### Degree of spin polarisation near the Fermi level, density of states near the Fermi level and maximum atomic spin moment across crystals of three elements

For 9 crystals of three elements, the table gives degree of spin polarisation near the Fermi level, density of states near the Fermi level and maximum atomic spin moment. Everything in it was computed with LAK in VASP 6.6.1.

| crystal | degree of spin polarisation (%) | DOS within 0.2 eV of the Fermi level (states/eV per atom) | max. spin moment of an atom (μB) |
|---|---|---|---|
| Ta2CrN3 (P-62m) | 54.7 | 0.23 | 2.2 |
| MnCo2Si (Heusler) | 75.6 | 0.30 | 3.3 |
| CoNi2Pt (C2/m) | 65.0 | 0.80 | 2.1 |
| TaVO4 (I-4m2) | 99.7 | 0.06 | 1.9 |
| Fe3Ni2Pt (P4/mmm) | 63.8 | 0.73 | 3.2 |
| LaMnO3 (cubic perovskite) | 100.0 | 0.10 | 3.8 |
| HfCr2N3 (I4/mmm) | 22.2 | 0.24 | 2.9 |
| Co2NiIr (P3m1) | 62.0 | 0.77 | 2.1 |
| NdRuO3 (cubic perovskite) | 47.3 | 1.48 | 3.2 |

The degree of spin polarisation near the Fermi level and the maximum atomic spin moment don't appear to be related in any obvious way here. The maximum atomic spin moment ranges from 1.9 μB for TaVO4 up to 3.8 μB for LaMnO3.